Calculations with PBE+U in VASP provided the volume per atom, net spin moment per atom outside the frozen 4f shells and formation energy of the 9 crystals that contain carbon in the table.

| crystal | volume per atom (Å³) | net moment per atom, without frozen 4f (μB) | formation energy (eV/atom) |
|---|---|---|---|
| Nd3Eu2Ge3C (P6_3/mcm) | 26.15 | 0.00 | −0.48 |
| SmEuB4C8 (P4/mmm) | 10.17 | 0.50 | 0.96 |
| NdEuC12 (Fm-3m) | 9.91 | 0.50 | 2.02 |
| Gd2Tb6Ir5C12 (C2/m) | 15.30 | 0.57 | −0.35 |
| Gd2Tb2Fe3C6 (R-3m) | 14.74 | 0.60 | 0.50 |
| NdEuC5 (C2/c) | 15.02 | 1.04 | 0.28 |
| PrGd2Ta2C6 (I4/mmm) | 16.04 | 1.26 | 0.16 |
| Eu2TmReC7 (Cmcm) | 12.49 | 1.27 | 0.61 |
| Gd4ErRe2C7 (Cmmm) | 14.57 | 2.02 | −0.29 |

In general, the volume per atom is smaller where the formation energy is higher. NdEuC5 and Gd4ErRe2C7 do not follow this trend. NdEuC5 has the higher formation energy (0.28 eV/atom against −0.29 eV/atom), but its volume per atom is larger (15.02 Å³ against 14.57 Å³). With 2.02 eV/atom, the formation energy of NdEuC12 is the highest in the set. With −0.48 eV/atom, that of Nd3Eu2Ge3C is the lowest. Grouping the table by whether the crystals contain gadolinium gives a mean formation energy of 0.01 eV/atom for those 4 crystals and 0.68 eV/atom for the others.